For 7 crystals that contain arsenic, we calculated the density of states near the Fermi level, mean nearest-neighbour distance and formation energy with r2SCAN, using the unnamed code. The results are given below.

```
crystal   structure  DOS within 0.2 eV of the Fermi level (states/eV per atom)  mean nearest-neighbour distance (Å)  formation energy (eV/atom)
NaCd4As3       R-3m                                                       0.02                                 2.74                     -0.3156
CdSnAsP         R3m                                                       0.06                                 2.53                     -0.1456
MgGa2As2       R-3m                                                       0.07                                 2.54                     -0.4308
AlBiAsP         R3m                                                       0.26                                 2.54                     -0.1534
TaAs          P-62m                                                       0.34                                 2.52                     -0.0176
AlSbAsP         R3m                                                       0.35                                 2.50                     -0.1300
InAs      NiAs type                                                       0.35                                 2.86                     -0.1057
```

Values of the formation energy lie between -0.4308 eV/atom, for MgGa2As2, and -0.0176 eV/atom, for TaAs. Crystals with a higher formation energy tend to have a higher density of states near the Fermi level as well. TaAs departs from this trend. Its formation energy is higher than that of AlSbAsP (-0.0176 eV/atom against -0.1300 eV/atom), yet its density of states near the Fermi level is lower (0.34 states/eV per atom against 0.35 states/eV per atom).